A table of crystals of space group P3m1 that contain sulfur: minimum direct gaps

Using LDA in PySCF, we calculated the minimum direct gaps of 7 crystals of space group P3m1 that contain sulfur, and the results are collected in the table below. The crystal structures had already been relaxed with PBE+D3(BJ) before these calculations were made. The mean atomic mass in the table is not a calculated result, but follows directly from each formula.

| crystal | minimum direct gap (eV) | mean atomic mass (u) |
|---|---|---|
| ZrSnS4 | 1.46 | 56.4 |
| WMo3Se5S3 | 0.36 | 80.2 |
| HfSnS4 | 1.67 | 70.9 |
| Sn2SeS3 | 0.93 | 68.8 |
| W3MoSe6S2 | 1.27 | 98.8 |
| Ga2SeS | 0.83 | 62.6 |
| Hf2Se3S | 1.02 | 104.3 |

For minimum direct gap, HfSnS4 sits at the upper end of the table with 1.67 eV and WMo3Se5S3 at the lower end with 0.36 eV. Plotting the minimum direct gap against the mean atomic mass for these crystals would give a scatter with no clear trend.